Maximum gap near the Fermi level and distance to the site's neighbours across gold-doped crystals

Values for maximum gap near the Fermi level and distance to the site's neighbours of 15 gold-doped crystals come from r2SCAN calculations run in the unnamed plane-wave code.

\begin{tabular}{lrrrr}
\hline
crystal & crystal structure & defect & max. gap near the Fermi level (eV) & mean distance to neighbours (Å) \\
\hline
Cu2ZnSnS4 & I-42m & Au-doped, cell of 40 atoms & 0.4 & 2.588 \\
Zr3Ni3Sb4 & I-43d & Au-doped, cell of 40 atoms & 0.5 & 2.802 \\
MgZnO2 & C2/m & Au-doped, cell of 24 atoms & 0.5 & 2.293 \\
GeTe & R3m & Au-doped, cell of 32 atoms & 0.6 & 3.191 \\
Cd6Se5S & R3 & Au-doped, cell of 24 atoms & 0.6 & 2.585 \\
CdSe & zinc blende & Au-doped, cell of 32 atoms & 0.7 & 2.591 \\
ZnCd3SeS3 & Ima2 & Au-doped, cell of 32 atoms & 1.1 & 2.510 \\
CdCuAgSiS4 & I-4 & Au-doped, cell of 32 atoms & 1.2 & 2.508 \\
SiC & wurtzite & Au-doped, cell of 72 atoms & 1.2 & 2.128 \\
ZnTe & wurtzite & Au-doped, cell of 36 atoms & 1.6 & 2.710 \\
Cu2AgPS4 & Pmn2\_1 & Au-doped, cell of 32 atoms & 1.6 & 2.631 \\
Ta2O5 & C2/c & Au-doped, cell of 42 atoms & 1.6 & 1.993 \\
Mg3Zn3SeS5 & P3m1 & Au-doped, cell of 36 atoms & 1.7 & 2.537 \\
Si3N4 & P31c & Au-doped, cell of 28 atoms & 2.1 & 2.080 \\
CdBr2 & – & Au-doped, sheet, cell of 36 atoms & 2.1 & 2.803 \\
\hline
\end{tabular}

Here the maximum gap near the Fermi level and the distance to the site's neighbours look unrelated.